**The mean nearest-neighbour distance, bulk modulus and Poisson's ratio of crystals that contain cadmium**

The table below holds the mean nearest-neighbour distance, bulk modulus and Poisson's ratio of 9 crystals that contain cadmium, obtained from PET-MAD-S 1.6 calculations performed in UPET 0.3.1.

| crystal | mean nearest-neighbour distance (Å) | bulk modulus (GPa) | Poisson's ratio |
|---|---|---|---|
| Cd3HgTe2Se2 (P3m1) | 2.715 | 41.56 | 0.362 |
| ZnCdHgTe3 (P1) | 2.711 | 41.45 | 0.325 |
| CdCu2SiTe4 (Aem2) | 2.573 | 49.14 | 0.341 |
| CdHg3SeS3 (Amm2) | 2.571 | 52.41 | 0.386 |
| Cd6SeS5 (P3m1) | 2.554 | 58.53 | 0.384 |
| LiAlCd2Se4 (I-42m) | 2.484 | 42.81 | 0.314 |
| Sc3CdC (Pm-3m) | 2.451 | 91.89 | 0.175 |
| CdCu2GeS4 (Aem2) | 2.295 | 70.49 | 0.333 |
| ZnCd2N2 (I4/mmm) | 2.059 | 114.60 | 0.343 |

In most cases, the mean nearest-neighbour distance is smaller where the bulk modulus is higher. CdHg3SeS3 departs from this trend: its bulk modulus of 52.41 GPa exceeds the 42.81 GPa of LiAlCd2Se4, yet its mean nearest-neighbour distance of 2.571 Å is larger than the 2.484 Å of LiAlCd2Se4. Cd3HgTe2Se2 has the largest mean nearest-neighbour distance in the table at 2.715 Å, while ZnCd2N2 has the smallest at 2.059 Å.